# Table of maximum gap near the Fermi level and maximum atomic spin moment for point defects in crystals that contain oxygen

The table below gives maximum gap near the Fermi level and maximum atomic spin moment for 18 point defects in crystals that contain oxygen, all calculated with PBE using VASP.

\begin{tabular}{lrrrr}
\hline
crystal & crystal structure & defect & max. gap near the Fermi level (eV) & max. spin moment of an atom (μB) \\
\hline
AlGaO3 & R-3 & 7.14\% Zn & 3.379 & 0.109 \\
MgZnW2O8 & P2 & Nb-doped, cell of 24 atoms & 3.029 & 0.114 \\
SiO2 & P4\_12\_12 & 12.5\% Ga & 5.091 & 0.121 \\
Ba2MgB6O12 & R-3 & K-doped, cell of 42 atoms & 5.153 & 0.131 \\
HfTiO4 & Cm & Nb-doped, cell of 48 atoms & 3.010 & 0.199 \\
MgZnO2 & R-3m & Zn vacancy, cell of 31 atoms & 2.301 & 0.246 \\
Mg2SiGeO6 & R3 & Sb-doped, cell of 40 atoms & 2.607 & 0.246 \\
PbSbClO2 & Cmcm & Ga-doped, cell of 30 atoms & 1.139 & 0.378 \\
Lu2TaNbO8 & P2 & Lu vacancy (site 1 of 2), cell of 23 atoms & 3.033 & 0.428 \\
ZrO2 & P4\_2/nmc & 6.25\% N & 2.651 & 0.435 \\
BaSrMgWO6 & F-43m & Sr-on-W antisite, cell of 40 atoms & 2.169 & 0.449 \\
Mg3ZnO4 & R-3m & N-doped, cell of 72 atoms & 2.201 & 0.459 \\
LiMg6GaO8 & P4/mmm & Au-doped, cell of 32 atoms & 0.844 & 0.482 \\
Sr2Ta2O7 & Fd-3m & Sr vacancy, cell of 43 atoms & 2.440 & 0.505 \\
Na2TaNbO6 & R3 & Ta interstitial, cell of 41 atoms & 2.521 & 0.573 \\
Mg2SnO4 & Imma & Cu-doped, cell of 28 atoms & 1.408 & 0.605 \\
BaSrTi2O6 & R3m & Ti vacancy (site 1 of 2), cell of 29 atoms & 1.792 & 0.745 \\
MnZnO2 & P1 & O vacancy (site 3 of 4), cell of 31 atoms & 0.770 & 4.238 \\
\hline
\end{tabular}

The largest maximum gap near the Fermi level in the table belongs to K-doped Ba2MgB6O12 (5.153 eV), the smallest to the O vacancy in MnZnO2 (0.770 eV). I see a general tendency for a larger maximum atomic spin moment to go with a smaller maximum gap near the Fermi level. The Ta interstitial in Na2TaNbO6 does not fit the trend. Compared with Ga-doped PbSbClO2, its maximum atomic spin moment is larger (0.573 μB against 0.378 μB), while its maximum gap near the Fermi level is larger (2.521 eV against 1.139 eV). I also found ZrO2 with 6.25% N and the Zn vacancy in MgZnO2 going against it. With 0.435 μB against 0.246 μB, ZrO2 with 6.25% N has a larger maximum atomic spin moment than the Zn vacancy in MgZnO2, while its maximum gap near the Fermi level of 2.651 eV is larger than that of the Zn vacancy in MgZnO2, which is 2.301 eV.